Calculations with r2SCAN in VASP 6.6.1 supplied the Fermi velocity and density of states near the Fermi level of the 6 crystals of four elements shown in the table. The crystal structures were relaxed beforehand with r2SCAN+rVV10.

```
crystal,structure,mean Fermi velocity (×10⁵ m/s),DOS within 0.2 eV of the Fermi level (states/eV per atom)
FeCoPCl,Pmm2,2.441,0.6
AlSbAsP,R3m,10.012,0.3
GaBSbAs,R3m,9.458,0.3
BSbAsP,R3m,13.487,0.2
FeCoPI,Pmm2,3.185,0.5
FeCoPBr,Pmm2,2.398,0.6
```

Averaged over the 3 crystals that contain antimony, the density of states near the Fermi level is 0.3 states/eV per atom, compared with 0.6 states/eV per atom for the remaining entries. In most pairs of crystals, the one whose Fermi velocity is higher has the lower density of states near the Fermi level. Such calculations leave open whether each of these crystals can be synthesized. Some of them have been described only theoretically.